### Band gap and lattice parameter c of crystals of space group I-42d that contain arsenic

Below are the band gap and lattice parameter c of 11 crystals of space group I-42d that contain arsenic. They were calculated with LDA. The program was CP2K 2026.2. The formula of each crystal gives its mean atomic mass. No calculation is involved in that value.

```
crystal  band gap (eV)  c (Å)  mean atomic mass (u)
In2SbAs           0.00  12.48                106.58
CdSnAs2           0.00  11.88                 95.24
AlInAs2           0.80  11.63                 72.91
GaInAs2           0.00  11.60                 83.60
GaAlAs2           1.25  11.26                 61.64
CdGeAs2           0.00  11.22                 83.72
Ga2AsP            1.08  11.01                 61.34
CdSiAs2           0.65  10.94                 72.58
ZnSiAs2           1.09  10.85                 60.83
GaBAs2            0.82  10.10                 57.59
CaSiAs2           0.66   7.91                 54.50
```

Where the mean atomic mass is higher, the band gap is usually smaller. GaAlAs2 and CaSiAs2 form an exception. GaAlAs2 has the higher mean atomic mass of the two, with 61.64 u against 54.50 u. Its band gap, however, is larger, with 1.25 eV against 0.66 eV. Of the crystals in the table, 3 contain cadmium. For these, the band gap averages 0.22 eV. For the rest, it averages 0.71 eV.

Band gaps calculated with LDA are usually smaller than measured ones.